Density of states near the Fermi level and maximum shift of a host atom of point defects in crystals that contain hafnium

The table below lists density of states near the Fermi level and maximum shift of a host atom for 18 point defects in crystals that contain hafnium. All values are calculated, using r2SCAN+D3(BJ) in VASP.

```
crystal     crystal structure                                                      defect  DOS within 0.4 eV of the Fermi level (states/eV per atom)  max. shift of a host atom (Å)
HfTeSe                   P3m1                                Hf vacancy, cell of 26 atoms                                                        0.2                          0.486
HfTaTe2S2                P3m1                           Ta interstitial, cell of 25 atoms                                                        0.3                          0.414
HfPtTe2Se2               P3m1                                Pt vacancy, cell of 23 atoms                                                        0.4                          0.374
Hf4TeSe7                 P3m1                  Se vacancy (site 7 of 7), cell of 35 atoms                                                        0.3                          0.363
HfTe2               CdI2 type                                Te vacancy, cell of 26 atoms                                                        0.4                          0.349
Zr2HfTaSe8               P2/m                  Zr vacancy (site 1 of 2), cell of 23 atoms                                                        0.5                          0.211
Hf2TeSe2S                P3m1  S-on-Hf antisite (next to 3 Se and 3 Te), cell of 24 atoms                                                        0.1                          0.184
ZrHfTe2S2                  Pm                            H interstitial, cell of 25 atoms                                                        0.2                          0.135
ZrHfTe2Se2              P-3m1                                Se vacancy, cell of 23 atoms                                                        0.5                          0.102
HfTiTe2Se2               P3m1          Te-on-Se antisite (next to 3 Ti), cell of 24 atoms                                                        0.2                          0.079
Hf2TiSe6                 C2/m                         Ti-on-Hf antisite, cell of 27 atoms                                                        0.2                          0.074
HfSiTe                 P4/nmm                                Hf vacancy, cell of 23 atoms                                                        0.3                          0.069
ZrHfTeSe3                P3m1                  Se vacancy (site 3 of 3), cell of 23 atoms                                                        0.4                          0.056
ZrHfNbS6                 P3m1                         Zr-on-Nb antisite, cell of 36 atoms                                                        0.2                          0.055
HfTaSe4                 P-3m1                         Hf-on-Ta antisite, cell of 24 atoms                                                        0.3                          0.038
HfTiSe2S2                P2/m                          Se-on-S antisite, cell of 24 atoms                                                        0.1                          0.037
Hf3Te3Se2S               P3m1                  Se vacancy (site 1 of 2), cell of 35 atoms                                                        0.3                          0.029
HfNbS4                  P-3m1                  S vacancy (next to 3 Hf), cell of 23 atoms                                                        0.5                          0.026
```

Of all these crystals, the Hf vacancy in HfTeSe has the largest maximum shift of a host atom and the S vacancy in HfNbS4 the smallest. The values are 0.486 Å and 0.026 Å. Sorting by maximum shift of a host atom doesn't put the densities of states near the Fermi level in any clear order.